### Results for sheets that contain germanium: ionisation energy, band gap and mean nearest-neighbour distance

The following values of ionisation energy, band gap and mean nearest-neighbour distance were obtained from PBE calculations in VASP for 17 sheets that contain germanium.

```
crystal       ionisation energy (eV)  band gap (eV)  mean nearest-neighbour distance (Å)
GeI2                           5.963           2.10                                 3.03
GeBiSbTe2Se2                   5.554           0.89                                 2.92
Ge4Te3Se                       4.325           0.89                                 2.66
Ge6Te5S                        4.331           0.97                                 2.64
Sc2Ge2S5                       6.083           1.06                                 2.61
Ge6Pb2Se5S3                    4.784           0.98                                 2.55
Ge6Sn2Se5S3                    4.748           1.08                                 2.53
Al2Ge2S5                       5.413           0.15                                 2.52
Ge4TeS3                        4.476           1.19                                 2.47
Ge6TeS5                        4.568           1.23                                 2.45
CrMoGe2Se6                     5.163           0.16                                 2.45
SiGeSn2Se2S6                   6.247           0.58                                 2.44
SiGeSn2S8                      6.451           0.78                                 2.41
Zn3GeTeSe2S                    4.983           1.33                                 2.41
GeP                            5.660           1.61                                 2.36
Ge2IN                          5.141           0.90                                 2.19
GeC                            4.830           2.10                                 1.87
```

No clear connection between the band gap and the ionisation energy can be seen among these crystals. For Sc2Ge2S5 and Ge6Sn2Se5S3, the band gap is nearly equal (1.06 eV and 1.08 eV), while the ionisation energy differs markedly (6.083 eV and 4.748 eV).